A table of calculated mean nearest-neighbour distance and density for crystals of space group P4/mmm

The table lists the mean nearest-neighbour distance and density of 20 crystals of space group P4/mmm, calculated with PBEsol in VASP. Values of the mean atomic mass were taken from the formula of each crystal rather than from the calculations.

| crystal | mean nearest-neighbour distance (Å) | density (g/cm³) | mean atomic mass (u) |
|---|---|---|---|
| CsKSn2Cl6 | 2.96 | 3.11 | 62.21 |
| Sr2SbCl | 2.99 | 4.11 | 83.11 |
| KCdI2Br | 3.06 | 4.29 | 97.04 |
| CsGeI2Br | 3.08 | 4.71 | 107.85 |
| NaInO | 2.27 | 5.12 | 51.27 |
| Ca2NbBiO6 | 2.20 | 5.41 | 47.80 |
| Ba2CaTi3O9 | 2.11 | 5.46 | 40.16 |
| MgPbF4 | 2.27 | 6.39 | 51.25 |
| Co3BN3 | 1.67 | 6.53 | 32.80 |
| La2ZnSiO6 | 1.99 | 6.96 | 46.73 |
| Al2NiRh | 2.51 | 7.17 | 53.89 |
| HfSn3O6 | 2.20 | 7.73 | 63.06 |
| AlCoAg2 | 2.66 | 8.80 | 75.41 |
| MnInNiCu | 2.60 | 8.85 | 73.00 |
| Fe6NiPd | 2.46 | 8.86 | 62.52 |
| TiRuBi2O6 | 2.11 | 9.16 | 66.29 |
| HfMoO4 | 2.14 | 9.18 | 56.41 |
| TaVRu2 | 2.60 | 12.59 | 108.51 |
| Hf2NiRu | 2.74 | 13.44 | 129.19 |
| Fe2Ni2Ir5Si | 2.52 | 16.34 | 121.83 |

The extremes of the mean nearest-neighbour distance were 3.08 Å for CsGeI2Br and 1.67 Å for Co3BN3. Crystals with a larger mean nearest-neighbour distance mostly showed a higher mean atomic mass as well. One deviation concerned CsKSn2Cl6 and Fe2Ni2Ir5Si. Although CsKSn2Cl6 had the larger mean nearest-neighbour distance, with 2.96 Å against 2.52 Å, its mean atomic mass (62.21 u) was lower than that of Fe2Ni2Ir5Si (121.83 u). The mean atomic mass of Al2NiRh (53.89 u) and that of Fe2Ni2Ir5Si (121.83 u) differed clearly, although their mean nearest-neighbour distance was nearly the same, at 2.51 Å and 2.52 Å.